For 13 films with (001) faces I calculated the density of states near the Fermi level and net spin moment per atom with r2SCAN in VASP 6.6.1. The results are in the table that follows. I did not relax the structures in this step. They had been relaxed with PBEsol beforehand.

| crystal | crystal structure | film | DOS within 0.2 eV of the Fermi level (states/eV per atom) | net moment per atom (μB) |
|---|---|---|---|---|
| Ti3O5(001) | Cmcm | 14.9 Å | 0.3 | 0.11 |
| NiCu(001) | C2/m | 7.7 Å | 1.0 | 0.23 |
| CoRu3(001) | C2/m | 13.7 Å | 1.1 | 0.49 |
| Ti2Co(001) | I4/mmm | 9.5 Å | 1.2 | 0.50 |
| MnCu2Sn(001) | Cmcm | 4.3 Å | 0.4 | 1.08 |
| CoPt(001) | P2/m | 6.5 Å | 0.9 | 1.19 |
| CoRu(001) | – | 8 Å, Ru at the surface | 1.2 | 1.30 |
| Co3Ni2(001) | C2/m | 3.9 Å | 1.2 | 1.44 |
| Co2Ru(001) | C2/m | 11.4 Å | 1.0 | 1.50 |
| Co4Ni(001) | Immm | 18.3 Å | 0.9 | 1.60 |
| Fe2As(001) | P4/nmm | 11.6 Å | 0.6 | 1.68 |
| FeCo(001) | – | 8 Å, Fe at the surface | 0.8 | 2.35 |
| Fe2Co(001) | Fmmm | 5.9 Å | 0.6 | 2.48 |

Fe2Co(001) has the largest net spin moment per atom in the table, at 2.48 μB, and Ti3O5(001) the smallest net spin moment per atom, at 0.11 μB. There is no consistent pattern linking net spin moment per atom to density of states near the Fermi level among these entries. The 3 crystals that contain iron have a mean net spin moment per atom of 2.17 μB. For the others the mean is 0.94 μB.